We calculated the surface energy and mean nearest-neighbour distance of 11 films that contain titanium with SevenNet-0. The runs were done in SevenNet. The table shows the results.

| crystal | crystal structure | film | surface energy (J/m²) | mean nearest-neighbour distance (Å) |
|---|---|---|---|---|
| Ti3Zn2O8(0001) | R-3m | 4.7 Å | 0.3 | 1.9334 |
| HfTi2N2O(110) | I4mm | 8.7 Å | 1.2 | 2.0570 |
| ZrTiCN(110) | P4/mmm | 11.2 Å | 1.3 | 2.1538 |
| TiFe2Sn(110) | Heusler | 4.2 Å | 1.5 | 2.5090 |
| Hf2TiC3(001) | I4/mmm | 13.5 Å | 1.7 | 2.1995 |
| HfTiSi2(010) | P2_1/m | 5.6 Å | 1.9 | 2.5246 |
| TiCu(001) | P4/nmm | 5.9 Å | 2.2 | 2.5459 |
| Ti2CrN3(001) | Immm | 4.4 Å | 2.3 | 2.0306 |
| TiSiC2(11-20) | P6_3mc | 4.8 Å | 2.4 | 1.8646 |
| HfTi4N5(001) | Immm | 7.6 Å | 2.5 | 2.0329 |
| TiB2(11-20) | P6/mmm | 10.6 Å | 3.3 | 1.9373 |

The surface energy and the mean nearest-neighbour distance show no clear relation in this table. The surface energy ranges from 0.3 J/m² for Ti3Zn2O8(0001) to 3.3 J/m² for TiB2(11-20).